## Maximum gap near the Fermi level and maximum atomic spin moment calculated for point defects in crystals that contain oxygen

Using CP2K with PBEsol, we calculated the maximum gap near the Fermi level and maximum atomic spin moment of 11 point defects in crystals that contain oxygen. The table summarizes the values. Before these calculations, the structures were relaxed with r2SCAN.

```
crystal   crystal structure                        defect  max. gap near the Fermi level (eV)  max. spin moment of an atom (μB)
K2TaSbO6             P4/mmm                       8.33% N                               0.221                               0.8
Mn3WO6                  R-3    Ta-doped, cell of 40 atoms                               0.556                               4.7
Ta2O5                  Cmmm    Na-doped, cell of 28 atoms                               1.527                               0.8
HfTiO4                 C2/m                      16.7% Bi                               1.685                               0.3
TiO2                   Pbcn                        25% Ga                               1.905                               0.4
NaReO4               I4_1/a                       6.25% N                               2.250                               0.7
LuYTa2O8                 C2     W-doped, cell of 24 atoms                               3.058                               0.9
K2WO4                  C2/m    Ta-doped, cell of 28 atoms                               4.059                               0.6
YClO                 P4/nmm    Zr-doped, cell of 24 atoms                               4.199                               1.0
HfO2                 Pca2_1                       12.5% Y                               4.285                               0.2
SiO2                  I-42d  Si vacancy, cell of 23 atoms                               4.335                               0.9
```

The maximum atomic spin moment does not follow the maximum gap near the Fermi level in any clear way across this set. The maximum atomic spin moment ranges from 0.2 μB for HfO2 with 12.5% Y to 4.7 μB for Ta-doped Mn3WO6.